The table lists the bulk modulus, shear modulus and lattice parameter a of 7 crystals of space group P6_3/m. All values were calculated with r2SCAN in the unnamed code.

\begin{tabular}{lrrr}
\hline
crystal & bulk modulus (GPa) & shear modulus (GPa) & a (Å) \\
\hline
Nb3Te4 & 61 & 38 & 10.805 \\
Sn3N4 & 126 & 38 & 8.847 \\
Sr3GaN3 & 67 & 41 & 7.570 \\
Nb3Se4 & 77 & 46 & 10.131 \\
Nb3S4 & 93 & 55 & 9.663 \\
Ge3N4 & 199 & 88 & 8.044 \\
Si3N4 & 255 & 131 & 7.606 \\
\hline
\end{tabular}

Where the shear modulus was higher, the bulk modulus was mostly higher too. An example that did not follow was Nb3Se4 against Sn3N4. The shear modulus was 46 GPa for Nb3Se4 and 38 GPa for Sn3N4, yet the bulk modulus of Nb3Se4 (77 GPa) was lower than that of Sn3N4 (126 GPa). Along Si3N4 255 GPa, Ge3N4 199 GPa, Sn3N4 126 GPa, one element moved down its group while the others stayed the same, and each step lowered the bulk modulus.